Formation energy, volume per atom and net spin moment per atom of crystals that contain cobalt

Each of the 7 crystals that contain cobalt in the table was calculated with OFR2 using VASP 6.6.1, and the columns give their formation energy, volume per atom and net spin moment per atom.

```
crystal            formation energy (eV/atom)  volume per atom (Å³)  net moment per atom (μB)
MnCo2Pb (Heusler)                      0.1858                13.606                       1.3
MnFe2Co (P4/mmm)                       0.0141                10.972                       1.9
MnInCo2 (Heusler)                      0.0101                12.822                       1.1
Co7Pt (Fm-3m)                          0.0090                11.112                       1.5
CoPt7 (Fm-3m)                         -0.0410                14.738                       0.5
FeCo (CsCl type)                      -0.1041                11.045                       2.3
MnCo2Sn (Heusler)                     -0.1551                12.890                       1.3
```

The largest volume per atom in the table belongs to CoPt7 (14.738 Å³), the smallest to MnFe2Co (10.972 Å³). On the whole, the volume per atom is smaller where the net spin moment per atom is larger. MnCo2Pb and MnInCo2 show that the rule can fail. The net spin moment per atom is larger for MnCo2Pb (1.3 μB) than for MnInCo2 (1.1 μB), whereas the volume per atom is larger for MnCo2Pb (13.606 Å³) than for MnInCo2 (12.822 Å³).